### Calculated surface energy, mean nearest-neighbour distance and work function, films that contain palladium

The table lists surface energy, mean nearest-neighbour distance and work function for 7 films that contain palladium. We compute all values with LDA in VASP.

| crystal | crystal structure | film | surface energy (J/m²) | mean nearest-neighbour distance (Å) | work function (eV) |
|---|---|---|---|---|---|
| HgPd(110) | P4/mmm | 6.3 Å | 1.150 | 2.76 | 4.85 |
| InPd3(111) | Cu3Au type | 4.5 Å | 1.561 | 2.72 | 5.20 |
| AuPd(11-20) | R-3m | 5.6 Å | 1.852 | 2.70 | 5.52 |
| SmGa2Pd2(100) | I4/mmm | 4.1 Å | 1.351 | 2.56 | 4.13 |
| ZnPd(11-20) | R-3m | 5.7 Å | 1.712 | 2.50 | 4.95 |
| PdAs2(001) | C2/c | 5.3 Å | 1.342 | 2.40 | 5.20 |
| Ni2PdPtSi2(11-20) | P3m1 | 5.8 Å | 1.967 | 2.31 | 5.21 |

The surface energy is highest for Ni2PdPtSi2(11-20) (1.967 J/m²) and lowest for HgPd(110) (1.150 J/m²). The table shows the work function mostly following the surface energy: higher surface energy, larger work function.

ZnPd(11-20) and PdAs2(001) do not fit the tendency. With the higher surface energy (1.712 J/m² against 1.342 J/m²), ZnPd(11-20) still has the smaller work function (4.95 eV against 5.20 eV). A close match in surface energy (1.351 J/m² for SmGa2Pd2(100), 1.342 J/m² for PdAs2(001)) goes with a clear difference in work function (4.13 eV against 5.20 eV).